**Table of band gaps for crystals of three elements**

Using Quantum ESPRESSO with PBE+D3(BJ), we computed band gaps for 16 crystals of three elements. The values follow. Prior to these runs, each structure was relaxed with LDA. The mean atomic mass is not a calculated result but follows from the formula.

| crystal | structure | mean atomic mass (u) | band gap (eV) |
|---|---|---|---|
| LiInO | P4/mmm | 45.9 | 0.000 |
| Ga2AsP | R3m | 61.3 | 1.197 |
| NaMgP | P6_3mc | 26.1 | 0.968 |
| Ga2GeTe | R3m | 84.9 | 0.000 |
| Ga4InP5 | R3m | 54.9 | 1.248 |
| ZnCdSe2 | R3m | 83.9 | 0.827 |
| NaBiS2 | I4_1/amd | 74.0 | 0.801 |
| ZnCdTe2 | R3m | 108.2 | 0.935 |
| Ca2Au2Pb | P4/mbm | 136.3 | 0.000 |
| CuAu5Sn6 | P-3m1 | 146.7 | 0.000 |
| Ga4InAs5 | R3m | 76.8 | 0.165 |
| GaInSe3 | Cm | 84.3 | 0.436 |
| Si4SnC5 | R3m | 29.1 | 1.061 |
| CsPbBr3 | Pnma | 116.0 | 2.822 |
| Ga4InN5 | R3m | 46.4 | 0.778 |
| ZnIn2Te4 | I-4 | 115.1 | 1.043 |

The series Ga4InN5 0.778 eV, Ga4InP5 1.248 eV, Ga4InAs5 0.165 eV gives a band gap that rises at some steps and falls at others. No clear link between the band gap and the mean atomic mass appears here. The band gap of Si4SnC5 (1.061 eV) is close to that of ZnIn2Te4 (1.043 eV), while the mean atomic masses differ clearly (29.1 u and 115.1 u).

Band gaps calculated with PBE+D3(BJ) are usually smaller than measured ones.